**Exercise: elastic constant C13 and Young's modulus of crystals of space group P3m1**

Each row of the table is one of 19 crystals of space group P3m1. The columns give elastic constant C13 and Young's modulus, calculated with PET-OMat-S and the program UPET.

```
crystal	C13 (GPa)	Young's modulus (GPa)
NiAuSnBi	65.9	74.1
CoNiRu2	132.7	298.3
GaIn2N3	70.5	163.6
AlGaAuP3	52.1	75.8
AlGaSbAs	24.1	79.8
AlGaBP3	51.0	143.4
Ti2TaCo8Mo	109.4	226.1
Al3NiCu	51.9	192.6
Co8NiRu	91.2	246.8
CrMoCN	226.5	482.9
ZrHfMo4N6	217.4	440.3
TiAl3Cu	59.6	118.4
AlIn2Sb3	21.4	49.4
CoPdRuSi6	121.6	111.2
MgMnTe2	25.1	31.2
AlCo5Ag6	76.2	94.7
Ge5Pb3	22.7	48.5
Pd2Ir2SiGe	142.0	124.9
AlGa2Sb3	22.3	72.2
```

A tendency appears when we sort by the elastic constant C13. As the elastic constant C13 becomes higher, the Young's modulus mostly becomes higher. An exception to the trend: CoPdRuSi6 has a higher elastic constant C13 than Al3NiCu (121.6 GPa against 51.9 GPa), but a lower Young's modulus (111.2 GPa against 192.6 GPa). Consider only the 3 crystals that contain molybdenum. Their mean elastic constant C13 comes to 184.4 GPa. The remaining crystals give a mean of 64.4 GPa. Look at the column for the elastic constant C13. Its largest entry, 226.5 GPa, is that of CrMoCN. Its smallest entry, 21.4 GPa, is that of AlIn2Sb3.